Maximum shift of a host atom, gap between filled and empty levels, defect formation energy and outward shift of the neighbours for a set of point defects in crystals that contain tellurium

Here we consider 8 point defects in crystals that contain tellurium and report their maximum shift of a host atom, gap between filled and empty levels, defect formation energy and outward shift of the neighbours, which were calculated at the PBE level with VASP 6.6.1.

```json
[
  {"crystal": "RbLiCu2Te2", "crystal structure": "P-3m1", "defect": "Cu-on-Li antisite, cell of 24 atoms", "max. shift of a host atom (Å)": 0.8, "gap between filled and empty levels (eV)": 0.31, "defect formation energy (eV)": 1.6, "mean outward shift of neighbours (Å)": -0.1},
  {"crystal": "Sb6Te8Se", "crystal structure": "Cm", "defect": "Te vacancy (site 2 of 8), cell of 29 atoms", "max. shift of a host atom (Å)": 0.8, "gap between filled and empty levels (eV)": 0.18, "defect formation energy (eV)": 1.4, "mean outward shift of neighbours (Å)": -0.1},
  {"crystal": "HfTeSe", "crystal structure": "–", "defect": "Hf vacancy, sheet, cell of 35 atoms", "max. shift of a host atom (Å)": 0.4, "gap between filled and empty levels (eV)": 0.03, "defect formation energy (eV)": 4.9, "mean outward shift of neighbours (Å)": 0.2},
  {"crystal": "Sb2TeSe2", "crystal structure": "–", "defect": "Sb vacancy (next to 6 Se), sheet, cell of 34 atoms", "max. shift of a host atom (Å)": 0.2, "gap between filled and empty levels (eV)": 0.00, "defect formation energy (eV)": 1.7, "mean outward shift of neighbours (Å)": 0.1},
  {"crystal": "BiSbTe3", "crystal structure": "–", "defect": "Sb-on-Te antisite (next to 2 Bi and 1 Sb), sheet, cell of 20 atoms", "max. shift of a host atom (Å)": 0.1, "gap between filled and empty levels (eV)": 0.00, "defect formation energy (eV)": 1.1, "mean outward shift of neighbours (Å)": -0.1},
  {"crystal": "BiSb3Te3S3", "crystal structure": "–", "defect": "S vacancy (next to 1 Bi and 2 Sb), sheet, cell of 19 atoms", "max. shift of a host atom (Å)": 0.1, "gap between filled and empty levels (eV)": 0.18, "defect formation energy (eV)": 1.2, "mean outward shift of neighbours (Å)": 0.0},
  {"crystal": "ReTeS", "crystal structure": "F-43m", "defect": "Te vacancy, cell of 23 atoms", "max. shift of a host atom (Å)": 0.1, "gap between filled and empty levels (eV)": 0.00, "defect formation energy (eV)": 2.2, "mean outward shift of neighbours (Å)": 0.1},
  {"crystal": "Sb4Te5Se", "crystal structure": "–", "defect": "Se-on-Te antisite (site 2 of 3), sheet, cell of 20 atoms", "max. shift of a host atom (Å)": 0.1, "gap between filled and empty levels (eV)": 0.51, "defect formation energy (eV)": -0.2, "mean outward shift of neighbours (Å)": 0.0}
]
```

- In most cases, a crystal with a larger outward shift of the neighbours than another also has a higher defect formation energy.
- Not every pair follows this pattern. Although the Se-on-Te antisite in Sb4Te5Se has a larger outward shift of the neighbours than the Cu-on-Li antisite in RbLiCu2Te2, 0.0 Å versus −0.1 Å, its defect formation energy of −0.2 eV is lower than that of the Cu-on-Li antisite in RbLiCu2Te2, which is 1.6 eV.
- Among these crystals, the Hf vacancy in HfTeSe has the highest defect formation energy, at 4.9 eV, while the Se-on-Te antisite in Sb4Te5Se has the lowest, at −0.2 eV.